Using MACE with MACE-MPA-0, we calculated the substitution energy and distance to the site's neighbours of 8 point defects in crystals that contain oxygen, and the results are collected in the table.

```
crystal,crystal structure,defect,substitution energy (eV),mean distance to neighbours (Å)
MgTi2O5,Cmcm,"Ag-doped, cell of 48 atoms",6.18,2.31
ScInO3,R32,"Hg-doped, cell of 40 atoms",3.87,2.42
NaLiNb2O6,R3,"Hg-doped, cell of 40 atoms",3.86,2.44
Mg3ZnO4,Pm-3m,"Cu-doped, cell of 32 atoms",1.87,2.14
Al3GaO6,R3,"Ge-doped, cell of 40 atoms",1.70,1.96
HfGeO4,Cmmm,"Sb-doped, −0.8% biaxial strain in the (010) plane, cell of 24 atoms",1.18,2.00
Ag2O,P4_2/nnm,"H-doped, −1.6% biaxial strain in the (001) plane, cell of 24 atoms",1.05,1.82
MgTiB2O6,R-3,"Zr-doped, cell of 40 atoms",-0.88,2.12
```

In general, a higher substitution energy goes with a larger distance to the site's neighbours in this table. Ag-doped MgTi2O5 and Hg-doped NaLiNb2O6 run against this tendency: Ag-doped MgTi2O5 has the higher substitution energy of the two (6.18 eV against 3.86 eV), yet its distance to the site's neighbours is smaller (2.31 Å against 2.44 Å). Ge-doped Al3GaO6 is another exception: its substitution energy is higher than that of Zr-doped MgTiB2O6 (1.70 eV vs. -0.88 eV), yet its distance to the site's neighbours is smaller (1.96 Å vs. 2.12 Å). At 6.18 eV, the substitution energy of Ag-doped MgTi2O5 is the highest listed. Zr-doped MgTiB2O6 sits at the other end with -0.88 eV. Neutral defects only, with energies for atoms exchanged with the pure elements.